Below you'll find band gaps of 9 crystals of space group I4/mmm that contain oxygen, as calculated with PBE in GPAW. For the structures themselves, a prior relaxation with PBEsol was used. Unlike the other columns, the mean atomic mass follows from the formula alone.

```
crystal  band gap (eV)  mean atomic mass (u)
Ca2GeO4          3.272                 30.97
Zr2N2O           1.612                 45.29
Sr2SnO4          2.931                 51.14
HfSn2O6          0.645                 56.88
Ba2ZrO4          3.117                 61.41
Ce2AsO2          0.000                 77.43
Ce2SbO2          0.000                 86.80
Ce2BiO2          0.000                104.24
Pb4Sb2O          0.000                155.47
```

In general, a higher mean atomic mass goes with a smaller band gap in this table. Not every crystal follows the trend. For Ba2ZrO4 the mean atomic mass is 61.41 u, higher than the 45.29 u of Zr2N2O, and still its band gap (3.117 eV) is larger than that of Zr2N2O (1.612 eV).

Band gaps calculated with PBE are usually smaller than measured ones.